### Values of Young's modulus, minimum optical phonon frequency and mean nearest-neighbour distance calculated for crystals that contain iron

For 18 crystals that contain iron, the Young's modulus, minimum optical phonon frequency and mean nearest-neighbour distance were calculated with PBE. The calculations were performed with GPAW 26.7.0, and the results are collected in the table.

```
crystal	Young's modulus (GPa)	min. optical phonon at Γ (cm⁻¹)	mean nearest-neighbour distance (Å)
FePt3 (Cu3Au type)	216	102.27	2.77
FePd3 (Cu3Au type)	180	125.34	2.75
Fe3Sn (Fm-3m)	108	171.48	2.61
GaFe3 (Cu3Au type)	158	184.85	2.59
MnGaFePt (F-43m)	145	158.74	2.59
FeCu3 (Cu3Au type)	72	152.19	2.59
TaFeSb (half-Heusler)	231	176.49	2.58
NbAlFe2 (Heusler)	320	227.28	2.56
TaFe3 (Fm-3m)	220	201.56	2.56
AlFe2W (Heusler)	168	181.67	2.54
FeCo3 (Cu3Au type)	229	195.51	2.51
VAlFe2 (Heusler)	342	230.74	2.48
AlFeCo2 (P4/mmm)	263	203.96	2.46
Fe3Si (Fm-3m)	239	257.46	2.43
LiZnFe2As2 (P4mm)	129	116.24	2.43
FeSe2 (Pnnm)	221	144.28	2.37
FeSi2 (P4/mmm)	298	221.91	2.35
FeCoB2 (Amm2)	377	206.39	1.97
```

- In general, a higher Young's modulus is accompanied by a higher minimum optical phonon frequency.
- Counter to this tendency, the minimum optical phonon frequency of FePt3 (102.27 cm⁻¹) is lower than that of Fe3Sn (171.48 cm⁻¹), even though the Young's modulus of FePt3 is higher (216 GPa vs 108 GPa).
- When the crystals are divided according to whether they contain aluminium, the mean minimum optical phonon frequency is 210.91 cm⁻¹ for the 4 that do and 172.48 cm⁻¹ for those that do not.
- The minimum optical phonon frequency is highest for Fe3Si (257.46 cm⁻¹) and lowest for FePt3 (102.27 cm⁻¹).